# Calculated values of density of states near the Fermi level and Fermi velocity across crystals that contain scandium

Using VASP at the LAK level, we calculated the density of states near the Fermi level and Fermi velocity of 7 crystals that contain scandium. The results are tabulated below. All structures were first relaxed with r2SCAN and then used unchanged in the calculations. The mean atomic mass is derived from the formula alone and is included for reference.

| crystal | structure | mean atomic mass (u) | DOS within 0.2 eV of the Fermi level (states/eV per atom) | mean Fermi velocity (×10⁵ m/s) |
|---|---|---|---|---|
| ScHfN2 | R-3m | 63 | 0.218 | 8.908 |
| ScZrN2 | R-3m | 41 | 0.240 | 8.157 |
| ScNbCS | R3m | 45 | 0.263 | 3.223 |
| ScTiN2 | R-3m | 30 | 0.315 | 5.909 |
| ScVN2 | R-3m | 31 | 0.454 | 3.492 |
| ScTaZnPt | P4mm | 122 | 0.617 | 4.208 |
| Sc2C | CdI2 type | 34 | 0.671 | 2.310 |

At 8.908 ×10⁵ m/s, the Fermi velocity of ScHfN2 is the highest in the set. At the other end, Sc2C has a Fermi velocity of 2.310 ×10⁵ m/s. The density of states near the Fermi level and the Fermi velocity broadly move in opposite directions: crystals with a higher density of states near the Fermi level mostly show a lower Fermi velocity.

ScTaZnPt and ScNbCS go against this tendency. ScTaZnPt has the higher density of states near the Fermi level (0.617 states/eV per atom against 0.263 states/eV per atom), yet its Fermi velocity is higher (4.208 ×10⁵ m/s against 3.223 ×10⁵ m/s). The mean Fermi velocity is 6.617 ×10⁵ m/s among the 4 crystals that contain nitrogen and 3.247 ×10⁵ m/s among the rest. A steady rise in the Fermi velocity is seen when a single element is taken down its group: ScTiN2 5.909 ×10⁵ m/s, ScZrN2 8.157 ×10⁵ m/s, ScHfN2 8.908 ×10⁵ m/s.